# Formation energy and mean nearest-neighbour distance for a set of crystals that contain phosphorus

The table below lists the formation energy and mean nearest-neighbour distance of 16 crystals that contain phosphorus, all calculated with r2SCAN in VASP.

```
crystal             formation energy (eV/atom)  mean nearest-neighbour distance (Å)
Mg2SnPBr3 (P4/mmm)                     -0.9750                               2.8093
AlInBiP (P3m1)                         -0.1951                               2.5163
Al2Ga2PN3 (Cm)                         -0.7916                               1.9795
Al6PN5 (P3m1)                          -1.3358                               1.9257
LiSnP (P4/nmm)                         -0.1043                               2.4697
Sr2InPO6 (P4/mmm)                      -2.3559                               2.0139
Zr2Hf4P5C (Cm)                         -1.3376                               2.4875
In8P7N (P3m1)                          -0.2875                               2.4307
In3B2As3P2 (R3m)                        0.0221                               2.2811
In5SbAs3P (Cm)                         -0.3419                               2.6312
Si5GeP8 (Pm)                            0.0075                               2.2328
Y3InP3N (P4/mmm)                       -1.1637                               2.7302
Ga3PN2 (P3m1)                          -0.3658                               2.0143
Sc5GaP6 (P4/mmm)                       -1.3638                               2.6395
GaIn2AsP2 (Imm2)                       -0.4067                               2.4444
Zn2PCl (P3m1)                          -0.5697                               2.3306
```

In this table there is no clear relation between the formation energy and the mean nearest-neighbour distance. Of the crystals listed, In3B2As3P2 has the highest formation energy (0.0221 eV/atom) and Sr2InPO6 the lowest (-2.3559 eV/atom). Compare Al6PN5 and Zr2Hf4P5C: their formation energies are almost equal, at -1.3358 eV/atom and -1.3376 eV/atom, whereas their mean nearest-neighbour distances differ markedly, at 1.9257 Å and 2.4875 Å. Some of these crystals exist only on paper, and calculations of this kind do not show whether all of them can be made.